# Calculated maximum gap near the Fermi level and maximum atomic spin moment of point defects in crystals that contain gallium

The table below gives the maximum gap near the Fermi level and maximum atomic spin moment of 9 point defects in crystals that contain gallium, calculated with PBEsol in VASP.

| crystal | crystal structure | defect | max. gap near the Fermi level (eV) | max. spin moment of an atom (μB) |
|---|---|---|---|---|
| Ga2HgSe4 | I-4 | Ga vacancy (site 1 of 2), cell of 34 atoms | 0.462 | 0.15 |
| LaGaS2O | Pbcm | As-doped, cell of 40 atoms | 1.312 | 0.24 |
| GaN | wurtzite | Se-doped, cell of 36 atoms | 1.506 | 0.29 |
| Al4GaInN6 | Cm | Al vacancy (site 2 of 4), cell of 35 atoms | 1.761 | 0.43 |
| LiGaSe2 | Pna2_1 | I-doped, cell of 32 atoms | 1.794 | 0.21 |
| YAlGaInO6 | R3 | Sn-doped, cell of 40 atoms | 2.013 | 0.30 |
| ScGaO3 | C2/m | 5.56% N | 2.153 | 0.53 |
| ScGa3O6 | Cm | Ga vacancy (site 2 of 3), cell of 29 atoms | 2.280 | 0.53 |
| GaAl3N4 | P-43m | Ga vacancy, cell of 31 atoms | 2.617 | 0.42 |

There is a general tendency for a larger maximum atomic spin moment to be accompanied by a larger maximum gap near the Fermi level. Compare Se-doped GaN with I-doped LiGaSe2: the maximum atomic spin moment is 0.29 μB for Se-doped GaN and 0.21 μB for I-doped LiGaSe2, so larger for Se-doped GaN, whereas the maximum gap near the Fermi level of Se-doped GaN, 1.506 eV, is smaller than that of I-doped LiGaSe2, 1.794 eV. The Al vacancy in Al4GaInN6 and Sn-doped YAlGaInO6 likewise break the trend. The maximum atomic spin moment of the Al vacancy in Al4GaInN6 is larger, at 0.43 μB compared with 0.30 μB, whereas its maximum gap near the Fermi level is smaller: 1.761 eV against 2.013 eV for Sn-doped YAlGaInO6.